These are my r2SCAN results from VASP for 15 point defects in crystals that contain aluminium, listing the density of states near the Fermi level, change in volume per atom and distance to the site's neighbours of each.

| crystal | crystal structure | defect | DOS within 0.4 eV of the Fermi level (states/eV per atom) | change in volume (%) | mean distance to neighbours (Å) |
|---|---|---|---|---|---|
| HfAl | P4/mmm | 6.25% Nb | 0.63 | -0.578 | 2.93 |
| Al4CuPt | I422 | In-doped, cell of 24 atoms | 0.33 | 1.970 | 3.04 |
| Al10CoMo | R-3 | 10% Zn | 0.33 | -1.064 | 2.72 |
| Al5Cu | P-3m1 | Mn-doped, cell of 24 atoms | 0.38 | 0.424 | 2.71 |
| Mg16ScAl12 | I-43m | Sn-doped, cell of 29 atoms | 0.38 | 0.946 | 3.28 |
| ZrHf2Al | Pmm2 | Ta-doped, cell of 32 atoms | 0.83 | -0.797 | 3.06 |
| Ta4AlC3 | P6_3/mmc | 25% Hg | 0.28 | 1.022 | 3.08 |
| AlIn2Sb2As | P3m1 | Zn-doped, cell of 24 atoms | 0.14 | -0.891 | 2.63 |
| NbAl2Ru | I-4m2 | Pt-doped, cell of 32 atoms | 0.49 | 0.603 | 2.79 |
| AlFe3 | Fm-3m | 12.5% Pb | 0.76 | 2.383 | 2.62 |
| ScAl | CsCl type | Hf-doped, cell of 32 atoms | 0.47 | -0.334 | 2.91 |
| Ti3Nb3Al2C4 | P3m1 | 11.1% Sc | 0.29 | 1.201 | 2.23 |
| NbAlMo2 | Ama2 | 25% Ti | 0.67 | -0.720 | 2.91 |
| Al | fcc | Cd-doped, cell of 27 atoms | 0.35 | 1.655 | 2.87 |
| ScAl2 | cubic Laves | Cd-doped, cell of 24 atoms | 0.54 | 1.217 | 2.71 |

I get the largest change in volume per atom for AlFe3 with 12.5% Pb, 2.383 %, and the smallest change in volume per atom for Al10CoMo with 10% Zn, -1.064 %. The distance to the site's neighbours tells you little about the change in volume per atom in this table. I don't see a consistent pattern. Zn-doped AlIn2Sb2As and AlFe3 with 12.5% Pb have nearly the same distance to the site's neighbours (2.63 Å and 2.62 Å), but their change in volume per atom differs clearly: -0.891 % against 2.383 %.